# Table of volume per atom and formation energy for crystals that contain aluminium

The table below covers 19 crystals that contain aluminium. Its columns give the volume per atom and formation energy. None of these values was measured. They come from SevenNet-0 calculations in SevenNet 0.13.0.

```json
[
  {"crystal": "Mg3Sc2Al3InO12", "structure": "Cm", "volume per atom (Å³)": 11.2, "formation energy (eV/atom)": -2.893},
  {"crystal": "TaAlO4", "structure": "P-42_1m", "volume per atom (Å³)": 11.0, "formation energy (eV/atom)": -2.856},
  {"crystal": "LaAlO3", "structure": "P3m1", "volume per atom (Å³)": 14.1, "formation energy (eV/atom)": -2.814},
  {"crystal": "LiAlO2", "structure": "P4_12_12", "volume per atom (Å³)": 10.8, "formation energy (eV/atom)": -2.767},
  {"crystal": "LuAlGaInO6", "structure": "Cm", "volume per atom (Å³)": 12.0, "formation energy (eV/atom)": -2.448},
  {"crystal": "ScAlCu2O4", "structure": "P-3m1", "volume per atom (Å³)": 11.6, "formation energy (eV/atom)": -2.193},
  {"crystal": "AlBiO3", "structure": "R3c", "volume per atom (Å³)": 11.3, "formation energy (eV/atom)": -2.121},
  {"crystal": "AlBiO3", "structure": "R-3", "volume per atom (Å³)": 15.2, "formation energy (eV/atom)": -2.090},
  {"crystal": "Al6PN5", "structure": "P3m1", "volume per atom (Å³)": 11.8, "formation energy (eV/atom)": -1.181},
  {"crystal": "Al6PN5", "structure": "Cm", "volume per atom (Å³)": 12.0, "formation energy (eV/atom)": -1.106},
  {"crystal": "Ti2NbAl5Co4", "structure": "Pm", "volume per atom (Å³)": 13.8, "formation energy (eV/atom)": -0.428},
  {"crystal": "AlGa3As3P", "structure": "Pm", "volume per atom (Å³)": 22.9, "formation energy (eV/atom)": -0.415},
  {"crystal": "Al8Cu3Ir", "structure": "C2", "volume per atom (Å³)": 15.1, "formation energy (eV/atom)": -0.348},
  {"crystal": "AlNiCu2", "structure": "F-43m", "volume per atom (Å³)": 12.0, "formation energy (eV/atom)": -0.288},
  {"crystal": "Al2In2BP5", "structure": "Cm", "volume per atom (Å³)": 20.5, "formation energy (eV/atom)": -0.283},
  {"crystal": "YAl3", "structure": "Fm-3m", "volume per atom (Å³)": 19.1, "formation energy (eV/atom)": -0.262},
  {"crystal": "AlIn2Sb2P", "structure": "Cm", "volume per atom (Å³)": 30.9, "formation energy (eV/atom)": -0.180},
  {"crystal": "TiAl4", "structure": "R-3m", "volume per atom (Å³)": 16.4, "formation energy (eV/atom)": -0.144},
  {"crystal": "Sc2Al2SiC2", "structure": "R3m", "volume per atom (Å³)": 16.1, "formation energy (eV/atom)": -0.052}
]
```

The volume per atom spans a range from 10.8 Å³ for LiAlO2 to 30.9 Å³ for AlIn2Sb2P. Compare the volume per atom with the formation energy. On the whole, a larger volume per atom comes with a higher formation energy. Take LaAlO3 and Al6PN5 (P3m1). The volume per atom of LaAlO3 is larger, 14.1 Å³ against 11.8 Å³. But its formation energy is lower, −2.814 eV/atom against −1.181 eV/atom. The same happens with AlBiO3 (R-3) and AlNiCu2. AlBiO3 (R-3) has a larger volume per atom than AlNiCu2 (15.2 Å³ vs. 12.0 Å³). But the formation energy of AlBiO3 (R-3) is lower: −2.090 eV/atom vs. −0.288 eV/atom. Among the crystals that contain phosphorus, 5 in all, the mean volume per atom is 19.6 Å³. Among the others it is 13.6 Å³.